Worked example: the density of states near the Fermi level and work function of films that contain carbon

For 7 films that contain carbon, the density of states near the Fermi level and work function were computed with optB88-vdW. The program used was SIESTA 5.4.2. The table summarises the results. The geometry of each crystal was fixed in advance by a relaxation with r2SCAN.

| crystal | crystal structure | film | DOS within 0.2 eV of the Fermi level (states/eV per atom) | work function (eV) |
|---|---|---|---|---|
| RuC2(100) | Pmmn | 3.8 Å | 0.9 | 4.731 |
| Nb2C(11-20) | CdI2 type | 6.2 Å | 0.9 | 3.181 |
| TiTaC(11-20) | P3m1 | 7.6 Å | 0.8 | 3.091 |
| Nb2Cr2CN(110) | P4mm | 8.6 Å | 0.6 | 4.166 |
| HfTi2CN2(10-10) | P-3m1 | 5.4 Å | 0.5 | 3.773 |
| Ge3Sn2C(11-20) | P3m1 | 5.9 Å | 0.5 | 4.486 |
| Ta2NbC3(10-10) | P-3m1 | 8.2 Å | 0.4 | 4.125 |

The work function does not follow the density of states near the Fermi level in any clear way here.